**Calculated elastic constant C13 and Grüneisen parameter: crystals that contain gallium**

The table below lists the elastic constant C13 and Grüneisen parameter of 11 crystals that contain gallium, calculated with PET-OMAD-S in UPET.

| crystal | structure | C13 (GPa) | Grüneisen parameter at 300 K |
|---|---|---|---|
| GaInO3 | P6_3/mmc | 124.6 | 1.184 |
| Sc2GaN3 | P-3m1 | 100.2 | 2.034 |
| Ga3AsN2 | I-4m2 | 97.2 | 0.891 |
| GaBPN | P3m1 | 53.3 | 0.820 |
| AlGa2SbP2 | I-4m2 | 51.4 | 0.386 |
| Ga2BAs3 | P3m1 | 42.1 | 0.810 |
| AlGa3P4 | R3m | 40.9 | 0.598 |
| AlGaIn2Sb4 | P-42m | 34.0 | 0.019 |
| Ga2HgS4 | I-4 | 32.0 | 0.511 |
| Al2GaSb2P | P3m1 | 31.6 | 0.496 |
| Ga2CdSe4 | I-4 | 29.4 | 0.615 |

Crystals with a larger Grüneisen parameter tend to have a higher elastic constant C13 as well. Not every pair fits. Take Ga2CdSe4 (Grüneisen parameter 0.615, elastic constant C13 29.4 GPa) and AlGa2SbP2 (Grüneisen parameter 0.386, elastic constant C13 51.4 GPa): Ga2CdSe4 has the larger Grüneisen parameter, yet its elastic constant C13 is lower.